## Net spin moment per atom, density and volume per atom in a set of crystals of two elements

The values in the following table are net spin moment per atom, density and volume per atom for 6 crystals of two elements, all computed with HSE06 in the unnamed code.

```json
[
  {"crystal": "Fe7Cu", "structure": "Fm-3m", "net moment per atom (μB)": 2.666, "density (g/cm³)": 7.40, "volume per atom (Å³)": 12.7},
  {"crystal": "Fe3As", "structure": "P6_3/mmc", "net moment per atom (μB)": 2.220, "density (g/cm³)": 7.68, "volume per atom (Å³)": 13.1},
  {"crystal": "V3Al", "structure": "Pm-3n", "net moment per atom (μB)": 0.521, "density (g/cm³)": 5.52, "volume per atom (Å³)": 13.5},
  {"crystal": "VO2", "structure": "rutile", "net moment per atom (μB)": 0.333, "density (g/cm³)": 4.72, "volume per atom (Å³)": 9.7},
  {"crystal": "HfCo", "structure": "CsCl type", "net moment per atom (μB)": 0.495, "density (g/cm³)": 11.94, "volume per atom (Å³)": 16.5},
  {"crystal": "VAg3", "structure": "P4/mmm", "net moment per atom (μB)": 0.000, "density (g/cm³)": 8.99, "volume per atom (Å³)": 17.3}
]
```

- There is a tendency for volume per atom and density to go up together, with some exceptions.
- V3Al and Fe7Cu go against this tendency. V3Al has the larger volume per atom (13.5 Å³ against 12.7 Å³), yet its density is lower (5.52 g/cm³ against 7.40 g/cm³).
- Density is the mean atomic mass divided by the volume per atom. With the mass in u and the volume in Å³, multiplying by 1.6605 gives the density in g/cm³.
- The highest density in the table belongs to HfCo (11.94 g/cm³), the lowest to VO2 (4.72 g/cm³).
- Among the 3 crystals that contain vanadium, the mean density is 6.41 g/cm³, compared with 9.01 g/cm³ for the remaining ones.